This table gives calculated values of the effective electron mass, c-axis thermal expansion coefficient at 300 K and formation energy for 11 crystals of three elements. The calculations used PBEsol as implemented in Quantum ESPRESSO.

| crystal | electron mass (mₑ) | c-axis thermal expansion coefficient at 300 K (×10⁻⁶/K) | formation energy (eV/atom) |
|---|---|---|---|
| ScIn2N3 (P-3m1) | 0.16 | 10.2 | −0.5987 |
| NaTaN2 (R-3m) | 0.60 | 18.9 | −1.0254 |
| LiIO3 (P6_3) | 0.74 | 43.8 | −1.0841 |
| K2NiCl4 (P4/mmm) | 1.34 | 60.7 | −1.4239 |
| ScAlN2 (P4/mmm) | 0.21 | 12.9 | −1.5651 |
| MgHgO2 (R-3m) | 0.41 | 3.9 | −1.5969 |
| RbLaS2 (R-3m) | 0.63 | 23.2 | −1.9185 |
| RbYS2 (R-3m) | 0.53 | 19.3 | −1.9261 |
| KHF2 (I4/mcm) | 0.56 | 59.1 | −2.3333 |
| MgSiO3 (R-3) | 0.39 | 8.6 | −2.8452 |
| ZrHfO4 (I4_1/a) | 0.83 | 13.7 | −3.5742 |

Among these crystals, the c-axis thermal expansion coefficient at 300 K is largest for K2NiCl4 and smallest for MgHgO2, at 60.7 ×10⁻⁶/K and 3.9 ×10⁻⁶/K respectively. As a rule, the crystals with the larger effective electron mass are also those whose c-axis thermal expansion coefficient at 300 K is larger. ZrHfO4 and KHF2 go against this tendency. The effective electron mass of ZrHfO4 is larger (0.83 mₑ against 0.56 mₑ), while its c-axis thermal expansion coefficient at 300 K is smaller: 13.7 ×10⁻⁶/K against 59.1 ×10⁻⁶/K.